## The density of states near the Fermi level, work function, mean nearest-neighbour distance and surface energy of films that contain antimony

For 10 films that contain antimony we tabulate the density of states near the Fermi level, work function, mean nearest-neighbour distance and surface energy. These are computed results, obtained with PBEsol using VASP.

```
crystal,crystal structure,film,DOS within 0.2 eV of the Fermi level (states/eV per atom),work function (eV),mean nearest-neighbour distance (Å),surface energy (J/m²)
GaInSbN(11-20),R3m,9.7 Å,0.1,4.303,2.145,0.33
GaSbP6(11-20),R3m,18.2 Å,0.2,4.857,2.302,0.42
NiCuSb2(11-20),P-3m1,4.0 Å,0.5,4.348,2.465,0.89
VSb2(101),I4/mcm,8.4 Å,0.8,4.202,2.610,0.89
LaInRh2Sb(100),I4mm,6.6 Å,0.5,3.585,2.621,1.24
PdPtBiSb(11-20),P3m1,4.2 Å,0.5,3.894,2.624,0.62
LaPd2Sb2(100),P4/nmm,9.3 Å,0.5,4.153,2.714,0.90
MgAgSb(110),half-Heusler,6.9 Å,0.2,4.374,2.739,0.76
MgSb2(010),P2_1/m,4.0 Å,0.5,4.252,2.785,0.48
BiSb3Te6(010),Cm,6.4 Å,0.4,4.644,2.847,0.41
```

As a general trend, a crystal with a higher density of states near the Fermi level tends to have a higher surface energy too. Compare VSb2(101) with LaInRh2Sb(100). The density of states near the Fermi level is 0.8 states/eV per atom for VSb2(101) and 0.5 states/eV per atom for LaInRh2Sb(100), so VSb2(101) has the higher density of states near the Fermi level, but its surface energy is lower: 0.89 J/m² against 1.24 J/m².